# Distance to the site's neighbours, maximum gap near the Fermi level and change in volume per atom of point defects in crystals that contain indium

For 9 point defects in crystals that contain indium, distance to the site's neighbours, maximum gap near the Fermi level and change in volume per atom were calculated with r2SCAN in VASP, and the table gives the results.

| crystal | crystal structure | defect | mean distance to neighbours (Å) | max. gap near the Fermi level (eV) | change in volume (%) |
|---|---|---|---|---|---|
| MgZnIn4O8 | F-43m | 12.5% F | 2.34 | 1.665 | 4.113 |
| Al5InP6 | C222 | Si-doped, cell of 24 atoms | 2.47 | 1.275 | 0.986 |
| InP | zinc blende | Y-doped, cell of 32 atoms | 2.69 | 1.224 | 1.365 |
| Y3Sc2InN6 | P2/m | Ca-doped, cell of 24 atoms | 2.48 | 1.181 | 2.101 |
| AlInAs2 | Cm | Mg-doped, cell of 24 atoms | 2.56 | 1.163 | -0.659 |
| Y3Al2InN6 | P31m | 8.33% O | 2.20 | 1.152 | 0.119 |
| Al2GaInSb4 | Cm | Mg-doped, cell of 32 atoms | 2.77 | 0.865 | -0.374 |
| Al2GaIn4P7 | R3m | 25% Zn | 2.40 | 0.745 | -3.618 |
| AlGa2InP4 | Cm | 12.5% Ge | 2.43 | 0.698 | 0.401 |

MgZnIn4O8 with 12.5% F has the largest change in volume per atom in the table, 4.113 %. The smallest belongs to Al2GaIn4P7 with 25% Zn, with -3.618 %. Where the maximum gap near the Fermi level is larger, the change in volume per atom is mostly larger too. An exception is Mg-doped AlInAs2. Its maximum gap near the Fermi level, 1.163 eV, is larger than that of AlGa2InP4 with 12.5% Ge, 0.698 eV, but its change in volume per atom, -0.659 %, is smaller than the 0.401 % of AlGa2InP4 with 12.5% Ge. Change in volume per atom values of 0.986 % for Si-doped Al5InP6 and 2.101 % for Ca-doped Y3Sc2InN6 give another exception: the change in volume per atom of Si-doped Al5InP6 is smaller, although its maximum gap near the Fermi level is larger (1.275 eV against 1.181 eV). Mean change in volume per atom: -0.524 % for the 6 crystals that contain aluminium, 2.526 % for the others.